# Values of net spin moment per atom, density of states near the Fermi level and work function for a set of films that contain oxygen

All values in the table come from PBE calculations in SIESTA, and they cover the net spin moment per atom, density of states near the Fermi level and work function of 8 films that contain oxygen.

```
crystal           crystal structure                     film  net moment per atom (μB)  DOS within 0.2 eV of the Fermi level (states/eV per atom)  work function (eV)
TiNbO4(100)                 P-42_1m                    4.8 Å                     0.102                                                        0.5                4.29
TiVO4(100)                   Pmn2_1                    8.7 Å                     0.161                                                        0.2                4.31
Zr3VO8(001)                    Immm                   10.2 Å                     0.083                                                        0.2                4.59
GaCoAgO3(100)                Pmn2_1                    8.0 Å                     0.503                                                        0.4                4.83
VMnO4(001)                   P2_1/c                    9.8 Å                     0.666                                                        0.3                5.29
V3Mn3Se2O10(100)                  –  10 Å, Se at the surface                     0.679                                                        0.4                5.43
VO2(100)                   P4_2/mnm                    4.6 Å                     0.333                                                        0.4                5.45
V3Mn3S2O10(100)                   –   10 Å, S at the surface                     0.670                                                        0.3                5.84
```

Where the net spin moment per atom is larger, the work function tends to be larger too. Against this, VMnO4(001) has a larger net spin moment per atom than VO2(100) (0.666 μB against 0.333 μB), while its work function is smaller: 5.29 eV against 5.45 eV. The largest net spin moment per atom belongs to V3Mn3Se2O10(100) (0.679 μB), while Zr3VO8(001) has the smallest (0.083 μB).